### Crystals that contain cadmium: minimum direct gaps

The table below covers 15 crystals that contain cadmium. The minimum direct gaps in it were calculated with PBE+D3, using GPAW. One thing to keep in mind: the structures were relaxed beforehand with a different method, PBEsol. You get the mean atomic mass straight from the formula, so it isn't a calculated result.

| crystal | structure | mean atomic mass (u) | minimum direct gap (eV) |
|---|---|---|---|
| ZnCd2HgS4 | P3m1 | 77 | 0.728 |
| Zn3CdO4 | Cm | 47 | 0.349 |
| Mg2ZnCdO4 | P4/mmm | 36 | 2.338 |
| MgCdSe2 | I-42d | 74 | 1.615 |
| Cd2H2BrClO2 | P3m1 | 47 | 1.754 |
| Zn3CdSeS3 | R3m | 60 | 1.546 |
| Mg3CdS4 | P3m1 | 39 | 2.182 |
| Cd3HgTe4 | P3m1 | 131 | 0.198 |
| Cd2As2O7 | C2/m | 44 | 2.139 |
| CdTe | zinc blende | 120 | 0.759 |
| Cd4SeS3 | P3m1 | 78 | 0.803 |
| MgCd2S3 | Immm | 58 | 0.752 |
| Cd2TeSe | R3m | 108 | 0.293 |
| CdAs | Pbca | 94 | 0.461 |
| CaCdC2O6 | R-3 | 27 | 4.399 |

For minimum direct gap, the two ends are CaCdC2O6 at 4.399 eV and Cd3HgTe4 at 0.198 eV. Now compare minimum direct gap with mean atomic mass: crystals with a larger minimum direct gap mostly have a lower mean atomic mass. Against the trend, Cd4SeS3 has a larger minimum direct gap than Zn3CdO4, 0.803 eV against 0.349 eV, and a mean atomic mass that is higher, 78 u against 47 u. For CdTe and MgCd2S3 the minimum direct gap hardly differs (0.759 eV and 0.752 eV), while the mean atomic mass clearly does (120 u and 58 u).